# Volume per atom, density and lattice parameter b calculated for crystals of space group P2/m

For 17 crystals of space group P2/m we calculated the volume per atom, density and lattice parameter b with SevenNet-l3i5+D3(BJ), using SevenNet. The results are collected in the table below. Unlike the other columns, the mean atomic mass is obtained from the formula rather than from the calculations.

| crystal | volume per atom (Å³) | mean atomic mass (u) | density (g/cm³) | b (Å) |
|---|---|---|---|---|
| Si3GeO8 | 8.26 | 24 | 4.8 | 2.74 |
| Sc5AlN6 | 10.77 | 28 | 4.3 | 3.12 |
| ScAlCu2O4 | 11.31 | 33 | 4.8 | 3.02 |
| YSc5N6 | 11.77 | 33 | 4.7 | 3.22 |
| ScAl2InN4 | 10.04 | 34 | 5.6 | 3.05 |
| Nb2O5 | 14.27 | 38 | 4.4 | 3.90 |
| SiGeSn2O8 | 10.48 | 39 | 6.2 | 3.02 |
| TaVO5 | 12.82 | 45 | 5.8 | 3.72 |
| TaSbO5 | 13.92 | 55 | 6.5 | 3.85 |
| HfTiS4 | 19.81 | 59 | 5.0 | 3.49 |
| TiPtS4 | 18.17 | 62 | 5.7 | 3.47 |
| ZrPtS4 | 19.36 | 69 | 5.9 | 3.58 |
| Hf3TiS8 | 20.80 | 70 | 5.6 | 3.55 |
| PtSnS4 | 19.97 | 74 | 6.1 | 3.62 |
| SnSeS | 24.53 | 77 | 5.2 | 3.74 |
| HfPtS4 | 19.38 | 84 | 7.2 | 3.57 |
| W2Se3S | 19.26 | 106 | 9.1 | 3.25 |

W2Se3S shows the highest density (9.1 g/cm³) and Sc5AlN6 the lowest (4.3 g/cm³). In general, the mean atomic mass tends to be higher where the density is higher. SiGeSn2O8 and SnSeS depart from this pattern: with 6.2 g/cm³ against 5.2 g/cm³, SiGeSn2O8 has the higher density, yet its mean atomic mass of 39 u is lower than the 77 u found for SnSeS. Although its atoms are heavier, SnSeS is the less dense of the two because they take up more room, 24.53 Å³ per atom against 10.48 Å³ for SiGeSn2O8.